Crystals with the rock-salt structure compared by longitudinal speed of sound, lattice parameter a, transverse speed of sound and Young's modulus

For 8 crystals with the rock-salt structure, the longitudinal speed of sound, lattice parameter a, transverse speed of sound and Young's modulus below were calculated with PET-MAD-S 1.6 in UPET 0.3.1.

| crystal | longitudinal speed of sound (km/s) | a (Å) | transverse speed of sound (km/s) | Young's modulus (GPa) |
|---|---|---|---|---|
| PbSe | 3.1 | 6.19 | 1.651 | 56.9 |
| SnSe | 3.8 | 6.03 | 2.082 | 66.5 |
| SiSn | 4.1 | 5.66 | 2.052 | 60.4 |
| MgTe | 4.3 | 5.95 | 2.573 | 77.0 |
| GeSe | 4.4 | 5.64 | 2.573 | 91.9 |
| LaAs | 4.5 | 6.15 | 2.709 | 108.0 |
| YP | 6.1 | 5.69 | 3.718 | 143.9 |
| VN | 8.3 | 4.11 | 4.173 | 288.9 |

Of these, VN has the highest transverse speed of sound (4.173 km/s) and PbSe the lowest transverse speed of sound (1.651 km/s). Crystals with a higher transverse speed of sound mostly have a higher Young's modulus. Those that contain selenium, 3 in all, average 2.102 km/s in transverse speed of sound. The remaining crystals average 3.045 km/s.